# Net spin moments per atom of crystals that contain chromium

Listed here are 6 crystals that contain chromium with their net spin moments per atom, as calculated with PBEsol in FLEUR. Before these calculations I relaxed the crystal structures with a different method, rev-vdW-DF2. Of the quantities listed, only the mean atomic mass is not a calculated value, because it is given by the formula.

| crystal | structure | mean atomic mass (u) | net moment per atom (μB) |
|---|---|---|---|
| CrSBr | Pmmn | 54.7 | 1.000 |
| CrTe2 | P-3m1 | 102.4 | 0.803 |
| CrTeSe | P3m1 | 86.2 | 0.780 |
| CrS2 | CdI2 type | 38.7 | 0.686 |
| CrS2 | Fd-3m | 38.7 | 0.676 |
| CrPtSe4 | P-3m1 | 93.8 | 0.402 |

The mean atomic mass does not follow the net spin moment per atom in any clear way here. The largest net spin moment per atom in the table belongs to CrSBr (1.000 μB), the smallest to CrPtSe4 (0.402 μB).